### Calculated work function, mean nearest-neighbour distance and density of states near the Fermi level for films that contain barium

The values of work function, mean nearest-neighbour distance and density of states near the Fermi level shown here for 14 films that contain barium were obtained from calculations with PBEsol, run in the unnamed code.

| crystal | crystal structure | film | work function (eV) | mean nearest-neighbour distance (Å) | DOS within 0.2 eV of the Fermi level (states/eV per atom) |
|---|---|---|---|---|---|
| Ba3LaAs2(100) | Immm | 4.7 Å | 2.3 | 3.09 | 1.54 |
| BaMgCdGe2(100) | – | 9 Å, Cd at the surface | 3.4 | 2.80 | 0.37 |
| Ba2SrPt3Sb3(10-10) | R32 | 9.1 Å | 3.4 | 2.78 | 0.55 |
| BaHfAs2(11-20) | R-3m | 6.0 Å | 3.4 | 2.77 | 0.66 |
| Ba2SrSi6(010) | C2/m | 6.0 Å | 3.4 | 2.72 | 0.56 |
| BaAg2Ge2(100) | I4/mmm | 4.6 Å | 3.5 | 2.68 | 0.69 |
| BaSi2(10-11) | P6/mmm | 14.5 Å | 3.2 | 2.68 | 0.44 |
| BaCuAgGe2(100) | – | 9 Å, Cu at the surface | 3.6 | 2.66 | 0.47 |
| Ba6NO3F2(010) | C2/m | 11.7 Å | 2.1 | 2.57 | 0.30 |
| BaFe2As2(100) | I4/mmm | 7.8 Å | 3.5 | 2.50 | 0.78 |
| BaCo2Ge2(100) | I4/mmm | 7.9 Å | 3.1 | 2.48 | 0.83 |
| BaMn2P2(101) | I4/mmm | 3.6 Å | 4.0 | 2.40 | 0.92 |
| Ba3IrSeO5(010) | – | 12 Å, Se at the surface | 4.0 | 2.18 | 0.38 |
| BaN2(010) | C2/c | 6.5 Å | 2.0 | 1.68 | 0.53 |

The mean nearest-neighbour distance and the work function vary largely independently of one another across the table. In mean nearest-neighbour distance, the table spans from BaN2(010), at 1.68 Å, up to Ba3LaAs2(100), at 3.09 Å.